Table of elastic constant C13, bulk modulus and elastic constant C33 for crystals that contain silicon

Calculations with PW91 in VASP 6.6.1 give the elastic constant C13, bulk modulus and elastic constant C33 of the 7 crystals that contain silicon shown in the table.

| crystal | C13 (GPa) | bulk modulus (GPa) | C33 (GPa) |
|---|---|---|---|
| SiSn5 (P-3m1) | 21.5 | 40.15 | 76.90 |
| CrSi2 (P6_222) | 107.6 | 194.74 | 401.49 |
| HfSiC2 (P-4m2) | 122.5 | 166.86 | 275.38 |
| Si6GeSn (R3m) | 34.2 | 75.33 | 156.24 |
| Si7Ge8Sn (P-4m2) | 44.7 | 70.22 | 121.59 |
| SiSn2Pb (P-4m2) | 29.4 | 38.84 | 57.53 |
| SiGe5 (P-3m1) | 24.9 | 61.51 | 133.35 |

Reading down the bulk modulus column, the highest value is that of CrSi2, 194.74 GPa, and the lowest value is that of SiSn2Pb, 38.84 GPa. In general, the higher the bulk modulus, the higher the elastic constant C33, although the trend is not strict. An exception: Si7Ge8Sn has a higher bulk modulus than SiGe5 (70.22 GPa and 61.51 GPa), but the elastic constant C33 of Si7Ge8Sn, 121.59 GPa, is lower than that of SiGe5, 133.35 GPa. Split the table into the 4 crystals that contain tin and the rest. The mean bulk modulus is 56.13 GPa for the first group and 141.04 GPa for the second.